### Crystals that contain niobium: density and mean nearest-neighbour distance

I calculated the density and mean nearest-neighbour distance of 13 crystals that contain niobium with LDA, using SIESTA, and collected the results in the table below. Unlike the other columns, the mean atomic mass needs no calculation beyond the formula.

\begin{tabular}{lrrrr}
\hline
crystal & structure & density (g/cm³) & mean nearest-neighbour distance (Å) & mean atomic mass (u) \\
\hline
Nb2O5 & Cmmm & 4.655 & 1.924 & 38.0 \\
NbRuO4 & Cmmm & 6.584 & 1.982 & 43.0 \\
RbNbO3 & Amm2 & 5.816 & 2.097 & 45.3 \\
Ti3TaNb2C6 & P-6m2 & 7.174 & 2.174 & 48.5 \\
NbMoC2 & Pmm2 & 8.318 & 2.190 & 53.2 \\
Nb3MoSeS7 & P3m1 & 5.112 & 2.450 & 56.5 \\
Nb2SnPbO6 & P4/mmm & 7.818 & 2.170 & 60.8 \\
Nb4AsP3 & P1 & 7.095 & 2.513 & 67.4 \\
ZrTaNbN3 & Imm2 & 10.447 & 2.184 & 67.9 \\
Nb3Ge2Sn3C4 & P3m1 & 6.469 & 2.197 & 69.0 \\
NbWSe2S2 & P-6m2 & 7.286 & 2.495 & 83.1 \\
Nb3Sn & Pm-3n & 9.186 & 2.696 & 99.4 \\
Nb3WTe8 & Imm2 & 8.093 & 2.757 & 123.6 \\
\hline
\end{tabular}

Crystals with a larger mean nearest-neighbour distance mostly have a higher mean atomic mass as well. This does not hold for Nb3MoSeS7 and ZrTaNbN3: Nb3MoSeS7 has the larger mean nearest-neighbour distance of the two, 2.450 Å against 2.184 Å, and still the lower mean atomic mass, 56.5 u against 67.9 u. The mean nearest-neighbour distance is largest for Nb3WTe8, at 2.757 Å, and smallest for Nb2O5, at 1.924 Å.

The densities here are likely slightly too high, because LDA usually gives slightly smaller volumes than those measured.